This table holds calculated Young's modulus and density for 8 crystals that contain yttrium. The method was r2SCAN, and the program was VASP.

| crystal | Young's modulus (GPa) | density (g/cm³) |
|---|---|---|
| YSc4N5 (Immm) | 374 | 4.637 |
| YScN2 (P4/mmm) | 340 | 5.102 |
| YAl2InN4 (P2/m) | 316 | 5.976 |
| Y2AlN3 (Immm) | 251 | 5.365 |
| Y2PN (P4/mmm) | 200 | 4.861 |
| Y2O3 (P-3m1) | 141 | 5.538 |
| ThY3 (Cu3Au type) | 57 | 6.319 |
| YTl3 (Cu3Au type) | 48 | 10.980 |

The highest density is that of YTl3, at 10.980 g/cm³, and the lowest is that of YSc4N5, at 4.637 g/cm³. As a rule, though not in every case, the crystals with a higher density have a lower Young's modulus. The tendency fails for YAl2InN4 and Y2PN: density 5.976 g/cm³ against 4.861 g/cm³, Young's modulus 316 GPa against 200 GPa. The crystal with the higher density, YAl2InN4, has the higher Young's modulus. The 5 crystals that contain nitrogen have a mean density of 5.188 g/cm³, the others one of 7.612 g/cm³.